Below you will find 12 crystals that contain gallium. Their band gaps were computed with HSE06 in the unnamed plane-wave code. Unlike the other columns, the mean atomic mass is taken from the formula and not from the calculations.

```
crystal	structure	mean atomic mass (u)	band gap (eV)
GaAsO4	P3_121	35	5.4
Ga2O3	corundum	37	4.6
Ga2O3	P-3m1	37	4.2
Ga2O3	C2/m	37	4.2
GaS	R-3m	51	2.9
GaN	rock salt	42	2.0
GaInP2	P-4m2	62	1.8
GaAlAs2	R3m	62	1.7
GaBAs2	I-42d	58	1.6
GaP	R-3m	50	1.4
GaAs	zinc blende	72	1.4
GaGeTe	R-3m	90	0.9
```

The band gap ranges from 0.9 eV for GaGeTe up to 5.4 eV for GaAsO4. Crystals with a higher mean atomic mass tend to have a smaller band gap, though not in every case. Compare GaInP2 with GaP: GaInP2 has a higher mean atomic mass (62 u versus 50 u), and still its band gap of 1.8 eV is larger than the 1.4 eV of GaP.